For 6 crystals that contain magnesium we have calculated the c-axis phonon-limited electron mobility at 300 K and elastic constant C33 with r2SCAN, using VASP, and the results are collected in the following table. For the mobility, the bands were fitted to HSE06 in VASP, and the electron–phonon couplings come from a GGA in Quantum ESPRESSO.

| crystal | c-axis phonon-limited electron mobility at 300 K (cm²/(V s)) | C33 (GPa) |
|---|---|---|
| MgTe (wurtzite) | 427 | 62 |
| MgCdSe2 (R3m) | 406 | 83 |
| MgO (P4_2/mnm) | 307 | 224 |
| MgSnPbS3 (P3m1) | 115 | 106 |
| MgHgO2 (R-3m) | 63 | 438 |
| SrMg2P2 (P-3m1) | 32 | 109 |

The elastic constant C33 ranges from 62 GPa for MgTe up to 438 GPa for MgHgO2. The table suggests that the elastic constant C33 generally runs against the c-axis phonon-limited electron mobility at 300 K: crystals whose c-axis phonon-limited electron mobility at 300 K is higher mostly have an elastic constant C33 that is lower. The tendency does not hold for MgO and MgSnPbS3. With a higher c-axis phonon-limited electron mobility at 300 K (307 cm²/(V s) against 115 cm²/(V s)), MgO still has a higher elastic constant C33 (224 GPa against 106 GPa).